### Fermi velocity and volume per atom across a set of crystals that contain thorium

We calculated the Fermi velocity and volume per atom of 7 crystals that contain thorium with r2SCAN+rVV10, running the calculations in the unnamed code. The table gathers the results.

| crystal | mean Fermi velocity (×10⁵ m/s) | volume per atom (Å³) |
|---|---|---|
| ThAl2 (P6/mmm) | 4.452 | 23.3 |
| ThCu2 (P6/mmm) | 4.373 | 18.9 |
| ThCo2 (P6/mmm) | 1.490 | 17.4 |
| ThAu2 (P6/mmm) | 5.415 | 22.3 |
| ThZn2 (P6/mmm) | 3.592 | 21.1 |
| ThSb (rock salt) | 6.406 | 32.0 |
| ThNi2 (P6/mmm) | 3.027 | 17.9 |

Start by finding the ends of the range. ThSb has the largest volume per atom in the table, 32.0 Å³, and ThCo2 has the smallest volume per atom, 17.4 Å³. Sort the rows by Fermi velocity and the volume per atom mostly climbs along with it, so a higher Fermi velocity usually means a larger volume per atom. The trend breaks for ThCu2 and ThZn2: ThCu2 has a higher Fermi velocity (4.373 ×10⁵ m/s, against 3.592 ×10⁵ m/s for ThZn2), but the volume per atom of ThCu2 is smaller, at 18.9 Å³ against 21.1 Å³.